LDA calculations in GPAW 26.7.0 give the Debye temperature and minimum optical phonon frequency of the 9 crystals of four elements listed here.

| crystal | elastic Debye temperature (K) | min. optical phonon at Γ (cm⁻¹) |
|---|---|---|
| YScAlN3 (P3m1) | 756 | 151 |
| TaMnAlIr (F-43m) | 425 | 168 |
| CaScGeH (P-6m2) | 354 | 90 |
| Al2GaSbAs2 (I-4m2) | 329 | 65 |
| CaAgTeF (P4/nmm) | 268 | 58 |
| ZnCdSeS (P3m1) | 246 | 45 |
| SnPb2TeSe2 (I4/mmm) | 210 | 24 |
| CaZnSbF (P4/nmm) | 190 | 47 |
| ZnHgTeSe (R3m) | 176 | 26 |

A higher minimum optical phonon frequency tends to go with a higher Debye temperature. Exceptions exist. For TaMnAlIr, the minimum optical phonon frequency is 168 cm⁻¹ and the Debye temperature 425 K, for YScAlN3 they are 151 cm⁻¹ and 756 K, so the minimum optical phonon frequency of TaMnAlIr is higher while its Debye temperature is lower. At 168 cm⁻¹, the minimum optical phonon frequency of TaMnAlIr is the highest in the table. At 24 cm⁻¹, that of SnPb2TeSe2 is the lowest. The mean minimum optical phonon frequency is 128 cm⁻¹ among the 3 crystals that contain aluminium and 48 cm⁻¹ among the rest.

Calculations of this kind do not show whether all these crystals can be made. Some exist only on paper.